# Mean nearest-neighbour distance and band gap across films that contain cadmium

I ran PBE calculations in Quantum ESPRESSO for 10 films that contain cadmium, and the table collects the resulting mean nearest-neighbour distance and band gap.

```
crystal	crystal structure	film	mean nearest-neighbour distance (Å)	band gap (eV)
YCd2(11-20)	P6/mmm	12.4 Å	3.023	0.0
V2Cd2O7(110)	C2/m	5.5 Å	1.810	2.5
CdGeN2(11-20)	R3m	6.7 Å	1.914	0.4
Cd2AsCl(11-20)	P3m1	4.5 Å	2.564	1.7
Cd2HgTe2Se(100)	I-4m2	6.9 Å	2.744	1.0
CaCdF4(101)	P4/mmm	6.4 Å	2.346	4.2
CdF2(110)	fluorite	3.9 Å	2.255	3.1
Al5Cd(001)	P2/m	14.4 Å	2.868	0.0
CdCo2Si(110)	P4/mmm	7.9 Å	2.421	0.0
NaTl3Cd2(110)	–	8 Å, Cd at the surface	3.285	0.0
```

At the top end of the mean nearest-neighbour distance column sits NaTl3Cd2(110) with 3.285 Å. At the bottom end sits V2Cd2O7(110) with 1.810 Å. Crystals with a larger mean nearest-neighbour distance tend to have a smaller band gap, though this is a tendency rather than a strict rule. An example that does not fit is Cd2AsCl(11-20) against CdGeN2(11-20): 2.564 Å against 1.914 Å in mean nearest-neighbour distance, but 1.7 eV against 0.4 eV in band gap, so the band gap of Cd2AsCl(11-20) is larger.